**Calculated density of states near the Fermi level and degree of spin polarisation near the Fermi level of crystals that contain palladium**

For 9 crystals that contain palladium, the density of states near the Fermi level and degree of spin polarisation near the Fermi level listed here were calculated with LDA (VWN), using FLEUR MaX-R8.1. Structural relaxation preceded these calculations and was done with PBEsol.

```
crystal    structure  DOS within 0.2 eV of the Fermi level (states/eV per atom)  degree of spin polarisation (%)
MnPd       CsCl type                                                        0.6                               58
Gd2Pd2Pb      P4/mbm                                                        0.6                                2
FeCo2Pd       P4/mmm                                                        0.9                               65
CoCuPd         P-3m1                                                        1.0                               62
FeCoPd         P-3m1                                                        1.0                               59
Fe2Ni3Pd3         Pm                                                        1.1                               58
FeCoPd          Imm2                                                        1.1                               71
CoNiPd2           Cm                                                        1.2                               72
InCoAgPd3       P3m1                                                        1.3                               72
```

Where the density of states near the Fermi level is higher, the degree of spin polarisation near the Fermi level is usually higher too. One exception is Fe2Ni3Pd3: its density of states near the Fermi level is higher than that of FeCo2Pd (1.1 states/eV per atom against 0.9 states/eV per atom), yet its degree of spin polarisation near the Fermi level, 58 %, is lower than that of FeCo2Pd, 65 %. Averaged over the 6 crystals that contain cobalt, the density of states near the Fermi level comes to 1.1 states/eV per atom, while the others average 0.8 states/eV per atom.